The following table gathers calculated lattice parameter c and density of states near the Fermi level for 6 crystals with the rutile structure. The calculations were performed in VASP 6.6.1 at the AM05 level. It should be borne in mind that the mean atomic mass follows from the formula rather than from the calculations.

<table>
<tr><th>crystal</th><th>c (Å)</th><th>mean atomic mass (u)</th><th>DOS within 0.2 eV of the Fermi level (states/eV per atom)</th></tr>
<tr><td>VO2</td><td>2.809</td><td>27.65</td><td>0.526</td></tr>
<tr><td>NbO2</td><td>2.904</td><td>41.63</td><td>0.509</td></tr>
<tr><td>RuO2</td><td>3.087</td><td>44.36</td><td>0.589</td></tr>
<tr><td>CoGe2</td><td>3.053</td><td>68.06</td><td>0.493</td></tr>
<tr><td>TiSe2</td><td>3.462</td><td>68.60</td><td>0.207</td></tr>
<tr><td>WO2</td><td>2.669</td><td>71.95</td><td>0.291</td></tr>
</table>

Knowing the lattice parameter c of a crystal in this set would tell one little about its mean atomic mass. The lattice parameter c is largest for TiSe2, with 3.462 Å, and smallest for WO2, with 2.669 Å.